**Crystals that contain zinc: bulk modulus, shear modulus and elastic constant C44**

For each of 12 crystals that contain zinc, the table gives the bulk modulus, shear modulus and elastic constant C44 as calculated with PET-OMat-S in UPET 0.3.1.

| crystal | bulk modulus (GPa) | shear modulus (GPa) | C44 (GPa) |
|---|---|---|---|
| ZnAg2SiTe4 (I-4) | 41.26 | 15.8 | 21.9 |
| Zn2TeSe (P3m1) | 46.73 | 22.6 | 18.9 |
| ZnHgSe2 (P6_3mc) | 47.07 | 19.0 | 17.5 |
| ZnCdC2S6 (R-3) | 50.69 | 15.5 | 10.8 |
| ZnCd5SeS5 (P31m) | 53.06 | 18.7 | 16.7 |
| Zn4Hg2SeS5 (P3m1) | 58.30 | 22.4 | 18.3 |
| ZnNiSn2 (P-3m1) | 74.44 | 31.0 | 32.5 |
| Ba2ZnTeO6 (Fm-3m) | 112.93 | 48.9 | 79.0 |
| ZnCdO2 (P4/mmm) | 137.18 | 47.8 | 55.2 |
| ZnNi2Cu (Heusler) | 161.09 | 49.2 | 119.9 |
| ZnCr4CoO8 (F-43m) | 170.63 | 81.2 | 97.3 |
| Ta6ZnNi (Pm-3) | 178.72 | 81.3 | 57.1 |

Of the crystals listed, ZnNi2Cu has the highest elastic constant C44 (119.9 GPa) and ZnCdC2S6 the lowest elastic constant C44 (10.8 GPa). The shear moduli and elastic constants C44 broadly rise together: crystals with a higher shear modulus mostly show a higher elastic constant C44. The tendency does not hold for ZnHgSe2 and ZnAg2SiTe4. Here the crystal with the higher shear modulus, ZnHgSe2 (19.0 GPa against 15.8 GPa), has the lower elastic constant C44 (17.5 GPa against 21.9 GPa). For the 3 crystals that contain oxygen, the elastic constant C44 averages 77.2 GPa. The remaining entries average 34.8 GPa.